### Calculated density, volume per atom and band gap of crystals that contain lithium

Below are 6 crystals that contain lithium with their density, volume per atom and band gap, all computed with RPBE using the unnamed plane-wave code. Expect RPBE band gaps to be smaller than measured band gaps, as is usual for this method.

```
crystal,structure,density (g/cm³),volume per atom (Å³),band gap (eV)
LiAlO2,R-3m,3.21,8.523,5.97
Li2Co3Ni3C2,P-4m2,6.08,10.673,0.00
Li8S3O,Pm-3m,1.64,14.142,3.13
LiAu,CsCl type,10.58,15.994,0.00
Li8Se3O,Pm-3m,2.66,16.030,2.53
Li8Te3O,Pm-3m,3.21,19.561,1.65
```

In this table, a larger band gap usually comes with a lower density. The tendency fails for LiAlO2 compared with Li8Se3O. Its band gap is larger (5.97 eV against 2.53 eV), but its density is higher (3.21 g/cm³ against 2.66 g/cm³). In the series Li8S3O 3.13 eV, Li8Se3O 2.53 eV, Li8Te3O 1.65 eV, where one element moves down its group, the band gap falls at each step.